**Distance to the site's neighbours and density of states near the Fermi level of point defects in crystals that contain molybdenum**

Listed below are 10 point defects in crystals that contain molybdenum together with their distance to the site's neighbours and density of states near the Fermi level, each obtained from an r2SCAN calculation in VASP.

| crystal | crystal structure | defect | mean distance to neighbours (Å) | DOS within 0.4 eV of the Fermi level (states/eV per atom) |
|---|---|---|---|---|
| BaMoO3 | cubic perovskite | 8.33% N | 1.89 | 0.35 |
| Re3MoO12 | Pmmm | Ta-doped, cell of 32 atoms | 1.96 | 0.16 |
| TaW2MoN4 | Amm2 | 8.33% C | 2.20 | 0.40 |
| AlMoB | Cmcm | Mn-doped, cell of 30 atoms | 2.32 | 0.24 |
| MoAs | I4_1md | 25% P, +0.5% biaxial strain in the (001) plane | 2.51 | 0.60 |
| WMo2 | CdI2 type | Cr-doped, cell of 27 atoms | 2.70 | 0.58 |
| NiPt4Mo2Si5 | Pm | Sb-doped, cell of 24 atoms | 2.70 | 0.42 |
| MoN | P6_3/mmc | 25% Cl | 2.71 | 0.48 |
| Nb2W2Mo | I4/mmm | 10% Hf | 2.83 | 0.56 |
| Mo3Sb7 | Im-3m | 7.14% Sn | 2.97 | 0.86 |

There is a general tendency for the distance to the site's neighbours to be larger where the density of states near the Fermi level is higher, although the pattern is not strict. One departure from the trend involves MoAs with 25% P and MoN with 25% Cl. The density of states near the Fermi level is 0.60 states/eV per atom for MoAs with 25% P and 0.48 states/eV per atom for MoN with 25% Cl, whereas the distance to the site's neighbours is 2.51 Å and 2.71 Å respectively, so the distance to the site's neighbours of MoAs with 25% P is smaller despite its higher density of states near the Fermi level.